The table below lists the elastic constant C11, elastic constant C33, elastic constant C12 and volume per atom of 8 crystals of three elements, which I calculated with PET-MAD-S 1.6 in UPET 0.3.1.

| crystal | structure | C11 (GPa) | C33 (GPa) | C12 (GPa) | volume per atom (Å³) |
|---|---|---|---|---|---|
| ScAgS2 | P-42_1m | 114 | 114.22 | 47.4 | 19.4 |
| CsNaF2 | P4/mmm | 51 | 66.36 | 28.2 | 22.1 |
| ZnSnSb2 | I-42d | 66 | 66.28 | 32.8 | 31.4 |
| VAlN | P4/nmm | 330 | 207.90 | 164.0 | 11.0 |
| ZnAgPt2 | P4/mmm | 221 | 222.46 | 119.8 | 15.2 |
| GePbP2 | I-42d | 111 | 42.41 | 56.0 | 24.2 |
| B2PN | P3m1 | 397 | 667.43 | 135.5 | 8.8 |
| YH2Cl | P6/mmm | 115 | 253.91 | 52.1 | 16.9 |

The lowest elastic constant C33 in this set is that of GePbP2 (42.41 GPa), and the highest is that of B2PN (667.43 GPa). There is a general tendency for the volume per atom to be smaller when the elastic constant C33 is higher.

For YH2Cl and VAlN, the trend is reversed: YH2Cl has the higher elastic constant C33 of the two (253.91 GPa and 207.90 GPa), but the volume per atom of YH2Cl (16.9 Å³) is larger than that of VAlN (11.0 Å³). The elastic constant C33 of CsNaF2 (66.36 GPa) is close to that of ZnSnSb2 (66.28 GPa), whereas the volume per atom is 22.1 Å³ for CsNaF2 and 31.4 Å³ for ZnSnSb2.